# Table of band gaps for crystals of three elements

Here we look at 9 crystals of three elements. Their band gaps were calculated with B3LYP in PySCF and are given in the table. The calculations start from structures that had already been relaxed with PBEsol. The mean atomic mass simply follows from each formula and does not come from the calculations.

```
crystal           band gap (eV)  mean atomic mass (u)
SnPbO3 (P4mm)               2.7                 74.78
B2SbP (P-4m2)               1.9                 43.59
Cd2TeSe (P3m1)              1.3                107.85
CaZn2As2 (P-3m1)            1.5                 64.14
B4SbP3 (P-43m)              2.4                 32.24
InBN2 (P-4m2)               2.5                 38.41
CdHgS2 (P3m1)               1.4                 94.28
SnPb3Se4 (Pm-3m)            0.0                132.02
AlIn3As4 (I-42m)            1.2                 83.89
```

The largest band gap belongs to SnPbO3 (2.7 eV). The smallest band gap belongs to SnPb3Se4 (0.0 eV). Crystals with a higher mean atomic mass mostly have a smaller band gap.

Not every pair fits. SnPbO3 has a mean atomic mass of 74.78 u and B2SbP one of 43.59 u, so the mean atomic mass of SnPbO3 is higher, but the band gap of SnPbO3 is larger: 2.7 eV, compared with 1.9 eV for B2SbP. If we split the table, the 3 crystals that contain boron come to a mean band gap of 2.3 eV, compared with 1.4 eV for the others.